## Values of density of states near the Fermi level and Fermi velocity for crystals of two elements

Below are 16 crystals of two elements with their density of states near the Fermi level and Fermi velocity. The values come from calculations with LDA, run in PySCF 2.15.1. The structures were relaxed with PBE before these calculations. Unlike the other values, the mean atomic mass follows directly from the formula.

| crystal | DOS within 0.2 eV of the Fermi level (states/eV per atom) | mean Fermi velocity (×10⁵ m/s) | mean atomic mass (u) |
|---|---|---|---|
| TaV (R-3m) | 1.75 | 3.630 | 115.95 |
| CoRu (P-3m1) | 1.05 | 3.684 | 80.00 |
| RhRe (P4/mmm) | 0.90 | 5.237 | 144.56 |
| PdS (wurtzite) | 0.89 | 4.277 | 69.24 |
| WMo (R-3m) | 0.77 | 6.727 | 139.90 |
| AgTe (wurtzite) | 0.76 | 4.909 | 117.73 |
| InSi (zinc blende) | 0.70 | 6.711 | 71.45 |
| HfIr3 (Cu3Au type) | 0.65 | 5.254 | 188.79 |
| SiSn (CsCl type) | 0.54 | 13.893 | 73.40 |
| InSi (I-4m2) | 0.51 | 10.139 | 71.45 |
| PdS (NiAs type) | 0.50 | 3.762 | 69.24 |
| InSi (rock salt) | 0.50 | 12.223 | 71.45 |
| AlSb (I-4m2) | 0.40 | 11.451 | 74.37 |
| SiC (WC type) | 0.29 | 10.821 | 20.05 |
| AlAg (WC type) | 0.26 | 9.959 | 67.43 |
| SnP (I4mm) | 0.25 | 13.406 | 74.84 |

The density of states near the Fermi level ranges from 0.25 states/eV per atom for SnP to 1.75 states/eV per atom for TaV. Where the density of states near the Fermi level is higher, the Fermi velocity is mostly lower. Compare WMo and PdS (NiAs type). The density of states near the Fermi level is higher for WMo (0.77 states/eV per atom) than for PdS (NiAs type) (0.50 states/eV per atom). The Fermi velocity is higher for WMo (6.727 ×10⁵ m/s) than for PdS (NiAs type) (3.762 ×10⁵ m/s).